Below are volume per atom and formation energy for 6 crystals that contain palladium. These are calculated values, obtained with optB86b-vdW in VASP.

```
crystal           volume per atom (Å³)  formation energy (eV/atom)
PdPtSn2 (P-3m1)                 20.299                      -0.572
Pd4SiGe (C2/m)                  15.943                      -0.496
PdSi (NiAs type)                15.719                      -0.375
Pd3TeSe5 (P3m1)                 20.604                      -0.300
NiCuPdSn (Pmmm)                 14.318                      -0.238
FePd (CsCl type)                13.769                       0.102
```

FePd has the highest formation energy in the table, at 0.102 eV/atom. PdPtSn2 has the lowest, at -0.572 eV/atom. The volume per atom and the formation energy tend to move in opposite directions in this table. An exception: Pd3TeSe5 has a larger volume per atom than Pd4SiGe (20.604 Å³ against 15.943 Å³), yet its formation energy of -0.300 eV/atom is higher than the -0.496 eV/atom of Pd4SiGe.